For 10 point defects in crystals that contain manganese we calculated the density of states near the Fermi level and maximum atomic spin moment with r2SCAN+rVV10, using the unnamed code. The results are collected in the table below. Structural relaxation was done separately, with r2SCAN, ahead of the calculations reported here.

| crystal | crystal structure | defect | DOS within 0.4 eV of the Fermi level (states/eV per atom) | max. spin moment of an atom (μB) |
|---|---|---|---|---|
| Mn3N2 | I4/mmm | Cu-doped, cell of 40 atoms | 0.297 | 3.545 |
| Mn3Al10 | P6_3/mmc | far pair of Ga dopants, cell of 26 atoms | 0.395 | 2.172 |
| MnGaGe | P4/nmm | As-doped, cell of 24 atoms | 0.440 | 3.417 |
| Mn6ZnGeN2 | P4/mmm | Zn-on-Ge antisite, cell of 40 atoms | 0.493 | 3.283 |
| MnAl | P4/mmm | Ge-doped, cell of 32 atoms | 0.501 | 2.894 |
| MnNi3 | Cu3Au type | Ti-doped, cell of 32 atoms | 0.601 | 3.656 |
| Mn2Fe3Ni7 | Fmmm | 14.3% Ag | 0.642 | 3.677 |
| Mn3Co2Ni7 | P2/m | Ni vacancy (site 5 of 5), cell of 23 atoms | 0.709 | 3.614 |
| MnNi4Pd2Pt | P4mm | Ag-doped, cell of 32 atoms | 0.868 | 3.795 |
| MnPt8 | I4/mmm | Pt vacancy (next to 1 Mn and 11 Pt), cell of 26 atoms | 1.079 | 4.154 |

Sorting by density of states near the Fermi level and by maximum atomic spin moment gives broadly similar orders, since crystals with a higher density of states near the Fermi level tend to have a larger maximum atomic spin moment. When Ge-doped MnAl and Cu-doped Mn3N2 are compared, the tendency is reversed: Ge-doped MnAl has the higher density of states near the Fermi level, 0.501 states/eV per atom against 0.297 states/eV per atom, yet its maximum atomic spin moment is smaller, 2.894 μB against 3.545 μB.